# Films with (110) faces: mean nearest-neighbour distance and work function

Each of the 12 films with (110) faces in the table was calculated with PBE using VASP, and the columns give their mean nearest-neighbour distance and work function.

```
crystal	crystal structure	film	mean nearest-neighbour distance (Å)	work function (eV)
HfC(110)	rock salt	6.6 Å	2.170	3.3
Ta5Al4Ni6(110)	–	11 Å, Al at the surface	2.536	4.1
Nb3ZnNi(110)	I4mm	4.7 Å	2.557	4.4
HfTaNb2Tc4(110)	–	9 Å, Hf at the surface	2.683	4.4
FePd(110)	P4/mmm	11.5 Å	2.627	4.5
In5As3N2(110)	–	11 Å, N at the surface	2.401	4.6
CoGe(110)	C2/m	10.7 Å	2.359	4.7
Al5As3N2(110)	–	10 Å, N at the surface	2.175	4.7
ZnPt(110)	P4/mmm	8.1 Å	2.660	4.7
AlBAs2(110)	C2/m	7.0 Å	2.069	4.7
AlGaCoRu(110)	P4mm	8.4 Å	2.490	4.8
Ni3Se4(110)	C2/m	3.5 Å	2.316	5.0
```

Of the crystals listed, Ni3Se4(110) has the largest work function, 5.0 eV, and HfC(110) the smallest, 3.3 eV. Knowing the mean nearest-neighbour distance of a crystal in this table tells us little about its work function. Although the mean nearest-neighbour distance is almost equal for HfC(110) (2.170 Å) and Al5As3N2(110) (2.175 Å), the work function differs markedly, 3.3 eV against 4.7 eV.